Calculated density and mean nearest-neighbour distance for crystals that contain copper

This table collects calculated density and mean nearest-neighbour distance for 13 crystals that contain copper. The method throughout is r2SCAN+rVV10, and the program is VASP 6.6.1. The mean atomic mass is given from the formula of each crystal. No calculation of the structure enters it.

```
crystal             mean atomic mass (u)  density (g/cm³)  mean nearest-neighbour distance (Å)
CuIr (P4/mmm)                     127.88            16.33                                2.629
Ta2Cu (P4/mmm)                    141.82            13.32                                2.583
ZnCu (CsCl type)                   64.46             8.67                                2.522
TiCu7 (Fm-3m)                      61.59             8.43                                2.579
CuBiO2 (P2_1/m)                    76.13             8.06                                1.914
Cu7AuO4 (P2/m)                     58.82             7.35                                1.855
LaCu (CsCl type)                  101.23             7.04                                3.142
Mg2ZnCu3O6 (Pm)                    33.39             5.73                                1.961
CuSnO2 (P4mm)                      53.56             5.63                                2.004
CuO (P6_3/mmc)                     39.77             5.44                                1.836
CuBr2 (CdI2 type)                  74.45             5.31                                2.562
GaCuS2 (P4/mmm)                    49.35             5.29                                2.466
CuCl (zinc blende)                 49.50             4.34                                2.308
```

- The mean atomic mass and the density tend to go together here. Where the mean atomic mass is higher, the density is mostly higher as well.
- LaCu and ZnCu show an exception. The mean atomic mass is higher for LaCu (101.23 u, against 64.46 u for ZnCu), yet the density of LaCu is lower: 7.04 g/cm³ against 8.67 g/cm³.
- Although the atoms of LaCu are heavier than those of ZnCu, LaCu has the lower density. This is because its volume per atom is larger, 23.9 Å³ compared with 12.3 Å³, which more than makes up for the heavier atoms.
- The same departure from the tendency also appears for CuBr2 and Cu7AuO4: the mean atomic mass of CuBr2 is higher (74.45 u versus 58.82 u), but its density is lower, at 5.31 g/cm³ compared with 7.35 g/cm³.
- CuBr2 has heavier atoms than Cu7AuO4 and is still less dense. The larger volume per atom of CuBr2, 23.3 Å³ compared with 13.3 Å³, accounts for this, since density is mean atomic mass divided by volume per atom.
- Of the crystals listed, CuIr has the highest density, at 16.33 g/cm³, and CuCl has the lowest density, at 4.34 g/cm³.